**Net spin moments per atom of crystals that contain cobalt, calculated values**

Below are 9 crystals that contain cobalt with their net spin moments per atom. The values were calculated with r2SCAN, using GPAW. The mean atomic mass column comes from the formula, not from the calculations.

| crystal | structure | net moment per atom (μB) | mean atomic mass (u) |
|---|---|---|---|
| Nb2FeCo3 | P6_3/mmc | 1.237 | 69.74 |
| MnAlCo2 | P4_2/mmc | 1.043 | 49.95 |
| CoRu | WC type | 0.864 | 80.00 |
| Co2Ge | Pnma | 0.578 | 63.50 |
| Ta2CoO6 | P4_2/mnm | 0.333 | 57.43 |
| AlCo2Si | P2_1 | 0.263 | 43.23 |
| NbCo2Ni | P4/mmm | 0.218 | 67.37 |
| Ti2CoO4 | spinel | 0.144 | 31.24 |
| RbCoF3 | P4/mmm | 0.000 | 40.28 |

The net spin moment per atom ranges from 0.000 μB for RbCoF3 to 1.237 μB for Nb2FeCo3. Crystals with a larger net spin moment per atom mostly have a higher mean atomic mass as well, though not without exceptions. Not every pair follows the tendency. MnAlCo2 has a larger net spin moment per atom than NbCo2Ni (1.043 μB against 0.218 μB), yet its mean atomic mass of 49.95 u is lower than the 67.37 u of NbCo2Ni.